Here we look at 13 films that contain arsenic. For each one, the table gives the electron affinity and band gap as calculated with LDA using CP2K. For the geometry, the structures were taken as relaxed earlier with PBE.

| crystal | crystal structure | film | electron affinity (eV) | band gap (eV) |
|---|---|---|---|---|
| Al5AsP4(11-20) | R3m | 5.9 Å | 5.29 | 0.31 |
| Ga6Sb3AsP2(10-10) | P31m | 12.5 Å | 4.30 | 0.50 |
| Na3AsSe4(100) | P-42_1c | 18.6 Å | 5.03 | 0.54 |
| AlTlAsP(010) | Pm | 14.6 Å | 4.61 | 0.64 |
| K2NaAlAs2(010) | Ibam | 22.7 Å | 1.46 | 0.76 |
| In5Sb3As2(100) | I-4m2 | 4.6 Å | 4.17 | 0.81 |
| Ga6As5P(010) | Cm | 12.1 Å | 4.12 | 0.88 |
| AlGa5As6(010) | Cm | 12.2 Å | 4.15 | 0.90 |
| Ga5As3P2(11-20) | R3m | 8.0 Å | 4.12 | 1.08 |
| Al2Ga3As5(100) | Imm2 | 8.1 Å | 4.09 | 1.10 |
| Al2Ga3Sb3As2(11-20) | R3m | 4.3 Å | 3.95 | 1.28 |
| Al2GaIn2As5(11-20) | R3m | 4.2 Å | 3.78 | 1.67 |
| Al3Ga2As5(11-20) | R3m | 4.1 Å | 3.77 | 1.77 |

One trend stands out: when the electron affinity is larger, the band gap is in most cases smaller. Not every pair follows it. Compare Ga5As3P2(11-20) and K2NaAlAs2(010): the electron affinity of Ga5As3P2(11-20) is 4.12 eV, that of K2NaAlAs2(010) is 1.46 eV, but for the band gap we find 1.08 eV for Ga5As3P2(11-20) and 0.76 eV for K2NaAlAs2(010), so the band gap of Ga5As3P2(11-20) is larger. A quick scan shows that the electron affinity ranges from 1.46 eV for K2NaAlAs2(010) up to 5.29 eV for Al5AsP4(11-20).